**Crystals that contain oxygen: band gaps**

We run GPAW 26.7.0 with GLLB-SC on 8 crystals that contain oxygen and report their calculated band gaps in the table. The structures come from a prior relaxation with PBE. The mean atomic mass does not come from the calculations but follows from the formula.

\begin{tabular}{lrrr}
\hline
crystal & structure & mean atomic mass (u) & band gap (eV) \\
\hline
Al3GaO6 & R-3 & 24.7 & 7.43 \\
HfSi3O8 & C2/m & 32.6 & 6.50 \\
SnSiO4 & R-3m & 35.1 & 4.46 \\
MgZn3O4 & P-43m & 35.6 & 3.17 \\
GeSnO4 & Cmmm & 42.6 & 2.45 \\
AuHO2 & Pmn2\_1 & 57.5 & 2.43 \\
ZnO & rock salt & 40.7 & 2.01 \\
AuSn2AsO6 & Pmm2 & 60.5 & 1.59 \\
\hline
\end{tabular}

A larger band gap tends to go with a lower mean atomic mass in this set. GeSnO4 and ZnO run against this tendency: GeSnO4 has the larger band gap of the two (2.45 eV against 2.01 eV), yet its mean atomic mass, 42.6 u, is higher than that of ZnO, 40.7 u. The band gap barely separates GeSnO4 (2.45 eV) from AuHO2 (2.43 eV), yet their mean atomic mass differs clearly, at 42.6 u and 57.5 u.